Maximum atomic spin moments in crystals of 5 elements, calculated values

This entry gives maximum atomic spin moments for 12 crystals of 5 elements. The values come from PBEsol calculations in VASP. Mean atomic mass comes from the formula alone, not from the calculations.

```
crystal,mean atomic mass (u),max. spin moment of an atom (μB)
BaYCoCuO5 (P4mm),47.63,0.2
TiNbSiGeO8 (I-4m2),30.79,0.6
CeCu2BiSe2O2 (P4mm),83.27,0.8
Co2NiCu8Ag4Rh (P4mm),76.21,1.5
KCrSbAsS7 (P1),46.56,2.6
Mn2Fe2Co10NiPd (I4/mmm),61.00,2.7
CsRbMnHgF6 (P4/nmm),58.79,2.8
Ba2Fe2Se2OF2 (I4/mmm),66.48,3.4
Mg2TiMnPt2O8 (C2/m),47.83,3.5
Mn2NiCuBiSb (Pmm2),93.81,3.9
ScCrFeCoO6 (R3),30.77,3.9
Mg3MnZnCdO6 (Cm),33.47,4.3
```

- There is no clear link between maximum atomic spin moment and mean atomic mass here.
- The maximum atomic spin moment of Mg3MnZnCdO6 is 4.3 μB, the largest here. The maximum atomic spin moment of BaYCoCuO5 is 0.2 μB, the smallest here.
- The 5 crystals that contain manganese have a mean maximum atomic spin moment of 3.4 μB. The others have a mean maximum atomic spin moment of 1.9 μB.